The table lists formation energy, elastic constant C12 and entropy at 298 K for 9 crystals that contain indium. All values were calculated with PET-OMAD-S in UPET 0.3.1.

```
crystal	structure	formation energy (eV/atom)	C12 (GPa)	entropy at 298 K (J/(K·mol of atoms))
InBSb2	P-4m2	0.36	42	34.09
InBP2	P-4m2	0.03	56	22.22
InSb	zinc blende	-0.08	38	43.85
InP	wurtzite	-0.20	48	32.57
InBPN	R3m	-0.22	72	17.12
GaIn3P4	P-43m	-0.24	53	31.24
LiInGe	half-Heusler	-0.26	28	33.86
InCuSe2	I-42d	-0.40	52	40.56
Al3InP4	R3m	-0.46	53	24.12
```

Mostly, the elastic constant C12 is lower in crystals whose entropy at 298 K is higher. Against the trend, InCuSe2 has a higher entropy at 298 K than LiInGe, 40.56 J/(K·mol of atoms) against 33.86 J/(K·mol of atoms), and an elastic constant C12 that is higher, 52 GPa against 28 GPa.